For 11 point defects in crystals that contain manganese, the density of states near the Fermi level and maximum atomic spin moment were computed with LDA, using CP2K. The results are given in the table. Before these calculations, the structures were relaxed with a different method, PBE.

| crystal | crystal structure | defect | DOS within 0.4 eV of the Fermi level (states/eV per atom) | max. spin moment of an atom (μB) |
|---|---|---|---|---|
| MnCdO2 | R-3m | Al-doped, cell of 28 atoms | 0.095 | 4.69 |
| MnIn2FeO6 | P-6m2 | In vacancy, cell of 29 atoms | 0.256 | 3.56 |
| MnGa2S4 | – | Bi-doped, sheet, cell of 28 atoms | 0.268 | 4.42 |
| MnNiCu2As2 | P2_1/m | 12.5% Sb | 0.484 | 3.82 |
| Mn2Al2GaGe | P4mm | Ga vacancy, cell of 23 atoms | 0.546 | 2.47 |
| KMn2As2 | I4/mmm | Cu-doped, cell of 25 atoms | 0.554 | 3.60 |
| MnNiP | P-62m | Mn-on-Ni antisite, cell of 27 atoms | 0.609 | 2.85 |
| MnSn2 | I4/mcm | 12.5% Mo | 0.659 | 3.13 |
| CaMnSi | P4/nmm | Ge-doped, cell of 24 atoms | 0.720 | 2.45 |
| V2MnFe | P4/mmm | 25% Cr | 0.787 | 0.55 |
| Mn6SnBi | P-6m2 | Mn vacancy (10-fold site), cell of 23 atoms | 1.107 | 3.11 |

The maximum atomic spin moment and the density of states near the Fermi level tend to move in opposite directions here: a larger maximum atomic spin moment usually comes with a lower density of states near the Fermi level. The trend does not hold for MnSn2 with 12.5% Mo and the Ga vacancy in Mn2Al2GaGe. The maximum atomic spin moment is 3.13 μB for MnSn2 with 12.5% Mo and 2.47 μB for the Ga vacancy in Mn2Al2GaGe, while the density of states near the Fermi level is 0.659 states/eV per atom and 0.546 states/eV per atom respectively, so the density of states near the Fermi level of MnSn2 with 12.5% Mo is higher. MnNiCu2As2 with 12.5% Sb and the In vacancy in MnIn2FeO6 do not follow the tendency either. Although the maximum atomic spin moment of MnNiCu2As2 with 12.5% Sb is larger (3.82 μB versus 3.56 μB), MnNiCu2As2 with 12.5% Sb has a density of states near the Fermi level that is higher than that of the In vacancy in MnIn2FeO6, 0.484 states/eV per atom versus 0.256 states/eV per atom. The maximum atomic spin moment is largest for Al-doped MnCdO2 (4.69 μB) and smallest for V2MnFe with 25% Cr (0.55 μB).